**Computed band gaps of crystals of space group I4/m**

We ran MS2 calculations in VASP on 10 crystals of space group I4/m, and the table shows the resulting band gaps. The crystal structures used here had been relaxed beforehand with PBE. Unlike the other columns, the mean atomic mass comes straight from the formula rather than from the calculations.

| crystal | band gap (eV) | mean atomic mass (u) |
|---|---|---|
| Sr2ZrRuO6 | 0.0 | 46.4 |
| Sr2RuSnO6 | 0.5 | 49.1 |
| SnPbO3 | 1.5 | 74.8 |
| HfTiPb2O6 | 2.4 | 73.7 |
| PbZrO3 | 2.4 | 69.3 |
| HfPbO3 | 2.5 | 86.7 |
| PbTiO3 | 2.6 | 60.6 |
| Sr2ZrTiO6 | 2.9 | 41.0 |
| Sr2HfTiO6 | 3.0 | 49.8 |
| Sr2ZrSnO6 | 4.3 | 48.1 |

Knowing the mean atomic mass of a crystal here does not tell you much about its band gap, since the two are not related in any obvious way. The largest band gap in the table belongs to Sr2ZrSnO6 (4.3 eV), and the smallest to Sr2ZrRuO6 (0.0 eV).